Crystals of two elements: effective electron mass and density

9 crystals of two elements with their effective electron mass and density, calculated with r2SCAN+rVV10 in VASP. The mean atomic mass is not a calculated result. It follows from the formula.

| crystal | structure | electron mass (mₑ) | density (g/cm³) | mean atomic mass (u) |
|---|---|---|---|---|
| GeH | P-3m1 | 0.1 | 3.60 | 37 |
| GaN | wurtzite | 0.2 | 6.12 | 42 |
| AlSb | zinc blende | 0.3 | 4.21 | 74 |
| B6O | R-3m | 0.3 | 2.63 | 12 |
| PbO | Pbcm | 0.3 | 9.64 | 112 |
| SnO | Pmn2_1 | 0.3 | 5.92 | 67 |
| HgBr | I4/mmm | 0.3 | 7.72 | 140 |
| Sc2Se3 | Pnma | 0.6 | 5.15 | 65 |
| MoS3 | Pnma | 1.2 | 3.27 | 48 |

On the whole, the higher the density, the higher the mean atomic mass. GaN and AlSb go against this. GaN has the higher density (6.12 g/cm³ against 4.21 g/cm³) but a lower mean atomic mass (42 u against 74 u). Although its atoms are heavier, AlSb has the lower density of the two. Its volume per atom, 29.32 Å³ compared with 11.37 Å³ for GaN, more than offsets the extra mass. The highest density belongs to PbO at 9.64 g/cm³, the lowest density to B6O at 2.63 g/cm³.